**Ionisation energy and band gap of films that contain magnesium**

The following data cover 15 films that contain magnesium. For each crystal they give the ionisation energy and band gap, calculated with PBE in CP2K. Before these calculations, all structures had been relaxed with PBEsol.

\begin{tabular}{lrrrr}
\hline
crystal & crystal structure & film & ionisation energy (eV) & band gap (eV) \\
\hline
MgSnAs2(11-20) & R3m & 8.6 Å & 5.1 & 0.646 \\
Mg4ZnO5(110) & C2/m & 11.3 Å & 5.0 & 1.715 \\
MgZnO2(11-20) & R3m & 4.8 Å & 5.5 & 2.028 \\
MgCoF4(010) & Cmmm & 6.6 Å & 5.6 & 0.810 \\
Mg3Cd2O5(010) & Immm & 6.7 Å & 5.0 & 1.650 \\
MgHf2O5(001) & Cmcm & 10.4 Å & 5.4 & 3.747 \\
Mg2CdO3(010) & Immm & 6.7 Å & 5.0 & 1.902 \\
CaMgO4(001) & P2\_1/c & 5.2 Å & 4.6 & 3.260 \\
Mg2Si(111) & antifluorite & 7.3 Å & 3.4 & 1.011 \\
Mg5Zn5Se6O4(11-20) & – & 10 Å, O at the surface & 5.4 & 1.762 \\
MgGeN2(11-20) & P3m1 & 8.0 Å & 5.0 & 0.756 \\
MgTiO3(0001) & R-3 & 4.6 Å & 4.9 & 3.492 \\
Mg3Zn2HgO6(100) & C2 & 14.7 Å & 5.9 & 1.208 \\
Mg5Se2S3(010) & Cm & 6.1 Å & 5.9 & 2.809 \\
MgO(10-10) & wurtzite & 11.4 Å & 5.2 & 2.674 \\
\hline
\end{tabular}

The ionisation energy is almost identical for MgZnO2(11-20) (5.5 eV) and MgHf2O5(001) (5.4 eV). The band gap, by contrast, is 2.028 eV for MgZnO2(11-20) and 3.747 eV for MgHf2O5(001). No systematic trend links the ionisation energy to the band gap in this set.